### Computed defect formation energy and gap between filled and empty levels of sulfur vacancies in crystals that contain sulfur

This entry records defect formation energy and gap between filled and empty levels of 11 sulfur vacancies in crystals that contain sulfur. The values were calculated with PBEsol, using GPAW 26.7.0.

```
crystal	crystal structure	defect	defect formation energy (eV)	gap between filled and empty levels (eV)
Ba3SnS5	I4/mcm	S vacancy (6-fold site), cell of 35 atoms	1.171	1.76
InAgS2	I-42d	S vacancy, cell of 31 atoms	1.902	0.85
ZnS	P6_3mc	S vacancy (site 3 of 4), cell of 47 atoms	2.033	1.99
SnPb3S4	Cmmm	S vacancy (next to 4 Pb and 2 Sn), cell of 31 atoms	2.064	0.00
Pb3SeS2	P-3m1	S vacancy (site 2 of 2), cell of 35 atoms	2.071	0.09
LiHS	Pmc2_1	S vacancy (site 1 of 2), cell of 23 atoms	2.281	3.63
Mg3Cd3Se2S4	Cm	S vacancy (site 4 of 4), cell of 35 atoms	2.570	0.85
ZnCd6S7	R3	S vacancy (site 3 of 3), cell of 27 atoms	2.846	1.74
Cd2SeS	P-4m2	S vacancy, +3% biaxial strain in the (001) plane, cell of 31 atoms	2.880	1.34
CdZnS2	R3m	S vacancy (next to 1 Cd and 3 Zn), cell of 27 atoms	3.402	1.71
MgZn4SeS4	R3m	S vacancy (site 4 of 4), cell of 29 atoms	3.839	1.46
```

The defect formation energy ranged from 1.171 eV for the S vacancy in Ba3SnS5 to 3.839 eV for the S vacancy in MgZn4SeS4. Sorting by defect formation energy gave no clear order in gap between filled and empty levels. A similar defect formation energy (2.033 eV for the S vacancy in ZnS, 2.071 eV for the S vacancy in Pb3SeS2) did not mean a similar gap between filled and empty levels, which came out as 1.99 eV and 0.09 eV.

All defects were treated as neutral, with energies referred to atoms exchanged with the pure elements.